# Point defects in crystals that contain oxygen compared by outward shift of the neighbours, maximum atomic spin moment, maximum shift of a host atom and maximum gap near the Fermi level

Here are 10 point defects in crystals that contain oxygen with their outward shift of the neighbours, maximum atomic spin moment, maximum shift of a host atom and maximum gap near the Fermi level, all calculated with PBEsol in Quantum ESPRESSO.

| crystal | crystal structure | defect | mean outward shift of neighbours (Å) | max. spin moment of an atom (μB) | max. shift of a host atom (Å) | max. gap near the Fermi level (eV) |
|---|---|---|---|---|---|---|
| MnCO3 | R-3c | C vacancy, cell of 39 atoms | 0.4 | 3.7 | 0.5 | 0.619 |
| BaMnO3 | P6_3/mmc | Ba vacancy (site 2 of 2), cell of 39 atoms | 0.0 | 2.3 | 0.3 | 0.215 |
| SrTiO3 | cubic perovskite | Ti-on-Sr antisite, cell of 40 atoms | −0.1 | 1.4 | 0.1 | 1.718 |
| NiO | R-3m | O vacancy, cell of 27 atoms | −0.1 | 1.3 | 0.1 | 0.337 |
| LiTaO3 | R3c | Ta vacancy, cell of 39 atoms | 0.3 | 0.8 | 0.7 | 2.425 |
| ZrTi3O8 | C222 | Ti vacancy (site 2 of 2), cell of 35 atoms | 0.2 | 0.8 | 0.6 | 2.129 |
| ZrHf2TiO8 | Pm | Hf vacancy (site 1 of 2), cell of 23 atoms | 0.1 | 0.7 | 0.2 | 1.585 |
| ZnBe3O4 | I-42m | Zn vacancy, +0.5% biaxial strain in the (001) plane, cell of 39 atoms | 0.0 | 0.3 | 0.1 | 4.218 |
| Mg3ZnO4 | C2/m | Mg vacancy (site 2 of 2), cell of 31 atoms | 0.1 | 0.2 | 0.2 | 3.358 |
| Li4CrMoO8 | Amm2 | Li vacancy (site 2 of 3), cell of 27 atoms | 0.1 | 0.2 | 0.1 | 2.668 |

On the whole, the maximum atomic spin moment falls as the maximum gap near the Fermi level rises: where the maximum gap near the Fermi level is larger, the maximum atomic spin moment tends to be smaller. Against this tendency, the Ta vacancy in LiTaO3 has a larger maximum gap near the Fermi level than the Hf vacancy in ZrHf2TiO8 (2.425 eV against 1.585 eV) and yet a larger maximum atomic spin moment (0.8 μB against 0.7 μB).